The table below lists the Young's modulus, Poisson's ratio and lattice parameter a of 9 crystals of the CsCl type, which I calculated with CHGNet 0.3.0 in the chgnet package.

| crystal | Young's modulus (GPa) | Poisson's ratio | a (Å) |
|---|---|---|---|
| ZnAu | 10 | 0.48 | 3.19 |
| ZnAg | 13 | 0.47 | 3.18 |
| HfRu | 59 | 0.45 | 3.25 |
| VFe | 85 | 0.44 | 2.89 |
| YHg | 25 | 0.43 | 3.73 |
| ZnCu | 42 | 0.43 | 2.96 |
| VMn | 93 | 0.42 | 2.88 |
| MnNi | 76 | 0.41 | 2.92 |
| LuZn | 36 | 0.40 | 3.50 |

Crystals with a larger lattice parameter a tend to have a lower Young's modulus, though not in every case. An example against the trend: HfRu has a larger lattice parameter a than ZnAg, 3.25 Å compared with 3.18 Å, and still a higher Young's modulus, 59 GPa compared with 13 GPa.